## Minimum direct gaps of crystals with the zinc-blende structure

For 9 crystals with the zinc-blende structure I ran HSE06@PBE calculations in GPAW 26.7.0 to get the minimum direct gaps. The values are in the table. Before these runs, the structures were relaxed with PBE. The mean atomic mass is fixed by the formula, so it is not part of the calculated results.

```
crystal  minimum direct gap (eV)  mean atomic mass (u)
RuSi                       0.364                    65
MgTe                       3.104                    76
BSb                        3.286                    66
CdSe                       1.252                    96
TlF                        4.264                   112
BAs                        4.062                    43
SiC                        5.745                    20
BP                         4.296                    21
BN                        10.555                    12
```

- Crystals with a larger minimum direct gap mostly have a lower mean atomic mass, though not in every case.
- TlF and RuSi do not fit the trend: minimum direct gap 4.264 eV against 0.364 eV, yet mean atomic mass 112 u against 65 u, so the mean atomic mass of TlF is higher.
- Down the group (BN 10.555 eV, BP 4.296 eV, BAs 4.062 eV, BSb 3.286 eV) the minimum direct gap drops steadily, with no step going the other way.
- Mean minimum direct gap: 5.550 eV over the 4 crystals that contain boron, 2.946 eV over all others.